# Crystals of three elements: bulk modulus, Young's modulus and mean nearest-neighbour distance

This table covers 15 crystals of three elements. For each one it gives the bulk modulus, Young's modulus and mean nearest-neighbour distance. We calculated these with PET-OMat-S, using UPET.

| crystal | structure | bulk modulus (GPa) | Young's modulus (GPa) | mean nearest-neighbour distance (Å) |
|---|---|---|---|---|
| Si7GeC8 | R3m | 202.97 | 411.43 | 1.90 |
| Si4SnC5 | Cm | 184.38 | 359.31 | 1.91 |
| CdAs2O6 | P-31m | 127.54 | 153.64 | 1.92 |
| Na2TaO3 | C2/m | 88.80 | 138.32 | 2.12 |
| Ta4Nb2N3 | Cm | 270.76 | 300.73 | 2.16 |
| Hf3V2N5 | Immm | 238.79 | 317.69 | 2.16 |
| Ta7NbN8 | P-6m2 | 347.70 | 457.36 | 2.21 |
| Zr5Hf2N7 | C2/m | 239.84 | 331.89 | 2.26 |
| CoNi3Si8 | Pm-3m | 146.25 | 124.88 | 2.32 |
| ZnIn2S4 | Ama2 | 32.22 | 46.95 | 2.43 |
| GaCu6Bi | Pmm2 | 95.17 | 58.23 | 2.57 |
| Hg6TeS5 | P3m1 | 44.92 | 40.10 | 2.61 |
| MnFePd2 | P4/mmm | 125.16 | 126.98 | 2.70 |
| In4Sb3P | P-43m | 41.62 | 52.82 | 2.73 |
| Nb3Al7Ru2 | Fmmm | 153.89 | 106.26 | 2.74 |

There is a trend in the table. Crystals with a larger mean nearest-neighbour distance tend to have a lower Young's modulus. An exception is Ta7NbN8. Its mean nearest-neighbour distance is larger than that of CdAs2O6, at 2.21 Å against 1.92 Å. Its Young's modulus is higher, though, at 457.36 GPa against 153.64 GPa.